Here we look at 16 point defects in crystals that contain oxygen. For each one, the table gives the maximum atomic spin moment and maximum gap near the Fermi level, calculated with r2SCAN using VASP. These calculations did not relax the structures themselves. The structures had already been relaxed with PBE.

```
crystal    crystal structure                                            defect  max. spin moment of an atom (μB)  max. gap near the Fermi level (eV)
LaYAlGaO6                 R3                        Cd-doped, cell of 40 atoms                              0.09                                4.36
LuYO3                   P3m1                                          16.7% Zr                              0.60                                3.30
Mg2B2O5                  P-1                                              5% N                              0.59                                3.09
Y2TaNbO8                  C2  Nb-on-Y antisite (site 2 of 2), cell of 24 atoms                              1.41                                2.81
ZrHfSi2O8              I-4m2                        Bi-doped, cell of 36 atoms                              0.28                                2.75
Zr3HfO8                I-42m                         N-doped, cell of 24 atoms                              0.50                                2.62
AlGa3O6                   Cm                         N-doped, cell of 30 atoms                              0.61                                2.36
Al3GaO6                  R-3                        Pb-doped, cell of 40 atoms                              0.28                                2.23
MgZnO2                   R3m                      Mg vacancy, cell of 27 atoms                              0.38                                2.19
MgV2O6                  C2/m                       V vacancy, cell of 26 atoms                              0.84                                2.06
LaTaO4                Cmc2_1                                           12.5% N                              0.54                                1.84
Ge2N2O                Cmc2_1                                             25% H                              0.19                                1.58
PbTiO3                  I4/m                                             25% V                              0.98                                1.37
LiInO2              I4_1/amd                        Hg-doped, cell of 32 atoms                              0.16                                0.96
MnNiO3                   R-3                                            25% Mg                              3.06                                0.83
K2BiSbO6                  R3                        Ru-doped, cell of 40 atoms                              0.77                                0.73
```

Sorting the crystals by maximum gap near the Fermi level does not bring any order into the maximum atomic spin moment. In this table, the two properties are not clearly related. Of all the crystals in the table, MnNiO3 with 25% Mg has the largest maximum atomic spin moment, at 3.06 μB, and Cd-doped LaYAlGaO6 has the smallest maximum atomic spin moment, at 0.09 μB.